## Crystals that contain silicon: calculated density and volume per atom

We calculate the density and volume per atom of 13 crystals that contain silicon with PBEsol, using Quantum ESPRESSO, and collect the results in the table below.

```json
[
  {"crystal": "NiIrSiGe (Pm)", "density (g/cm³)": 10.6, "volume per atom (Å³)": 13.753},
  {"crystal": "Zr2SiPb (Pmn2_1)", "density (g/cm³)": 8.4, "volume per atom (Å³)": 20.663},
  {"crystal": "SiGePb2O8 (I-4)", "density (g/cm³)": 8.1, "volume per atom (Å³)": 10.983},
  {"crystal": "TaSiC2 (P-4m2)", "density (g/cm³)": 7.9, "volume per atom (Å³)": 12.221},
  {"crystal": "Ni7PdSi8 (Cm)", "density (g/cm³)": 6.3, "volume per atom (Å³)": 12.182},
  {"crystal": "CaTl2Si2 (P4mm)", "density (g/cm³)": 5.9, "volume per atom (Å³)": 28.435},
  {"crystal": "Ge2SiN4 (Imma)", "density (g/cm³)": 5.8, "volume per atom (Å³)": 9.375},
  {"crystal": "TaSi3C4 (P3m1)", "density (g/cm³)": 5.8, "volume per atom (Å³)": 11.233},
  {"crystal": "YTaSi2O8 (I-4m2)", "density (g/cm³)": 5.7, "volume per atom (Å³)": 10.929},
  {"crystal": "Co2NiRuSi8 (R3m)", "density (g/cm³)": 5.3, "volume per atom (Å³)": 13.127},
  {"crystal": "Si2Sn (I4/mmm)", "density (g/cm³)": 5.1, "volume per atom (Å³)": 18.884},
  {"crystal": "Si2GeN4 (spinel)", "density (g/cm³)": 5.0, "volume per atom (Å³)": 8.792},
  {"crystal": "Si3Ge3P8 (P-6)", "density (g/cm³)": 2.9, "volume per atom (Å³)": 22.113}
]
```

In this table the volume per atom does not follow the density in any clear way. The density of a crystal is its mean atomic mass over its volume per atom. A factor of 1.6605 converts u per Å³ into g/cm³. With densities of 5.9 g/cm³ and 5.8 g/cm³, CaTl2Si2 and TaSi3C4 are close in density, yet their volumes per atom (28.435 Å³ against 11.233 Å³) are clearly apart. The density ranges from 2.9 g/cm³ for Si3Ge3P8 up to 10.6 g/cm³ for NiIrSiGe.